**Results for crystals of 5 elements: band gap and effective electron mass**

The table lists the band gap and effective electron mass of 8 crystals of 5 elements, calculated with PBE+D3(BJ) in GPAW. A prior relaxation with PBEsol provided the crystal structures for these calculations.

```
crystal	band gap (eV)	electron mass (mₑ)
KBe2BO3F2 (R32)	6.3	0.6
LiBe2BO3F2 (R32)	6.3	0.6
NaLi2AgH8N4 (C2)	2.3	0.6
AlGaIn2SeS3 (Pm)	1.2	0.4
MgZnGeSnO6 (R3)	2.4	0.3
Al2Ga2SbAsP2 (Pm)	0.4	0.2
Al2In2SbAsP2 (Pm)	0.4	0.1
Ga6In6SbAs2P9 (Pm)	0.4	0.1
```

Where the band gap is larger, the effective electron mass is usually larger too. Compare MgZnGeSnO6 and NaLi2AgH8N4: the band gap is 2.4 eV for MgZnGeSnO6 and 2.3 eV for NaLi2AgH8N4, yet the effective electron mass of MgZnGeSnO6, 0.3 mₑ, is smaller than that of NaLi2AgH8N4, 0.6 mₑ. The 3 crystals that contain phosphorus have a mean effective electron mass of 0.1 mₑ, the others a mean of 0.5 mₑ.